### Calculated volume per atom and elastic constant C44 of crystals that contain mercury

This table covers 8 crystals that contain mercury. Its columns give the volume per atom and elastic constant C44, computed with r2SCAN using VASP 6.6.1.

\begin{tabular}{lrr}
\hline
crystal & volume per atom (Å³) & C44 (GPa) \\
\hline
Cd2HgTe3 (I-4m2) & 35.382 & 19.88 \\
AlAgHg2Te4 (I-42m) & 33.045 & 21.97 \\
HgTe (P3\_121) & 32.739 & 14.91 \\
MgHgPb2As4 (I-4) & 29.661 & 28.28 \\
HgCdSe2 (R3m) & 29.299 & 12.40 \\
MgHgSn2As4 (I-4) & 28.047 & 34.62 \\
AlCuHg2Se4 (I-4) & 25.269 & 29.07 \\
MgHgGe2As4 (I-4) & 24.977 & 41.43 \\
\hline
\end{tabular}

Now compare the elastic constant C44 with the volume per atom. Crystals whose elastic constant C44 is higher mostly have a smaller volume per atom. This is a tendency, not a strict rule. AlAgHg2Te4 and HgCdSe2 break the pattern. The elastic constant C44 of AlAgHg2Te4 is higher: 21.97 GPa against 12.40 GPa. But its volume per atom is larger: 33.045 Å³ against 29.299 Å³.

We should keep in mind that not all of these crystals may be makeable. Calculations of this kind cannot show that. Some exist only on paper.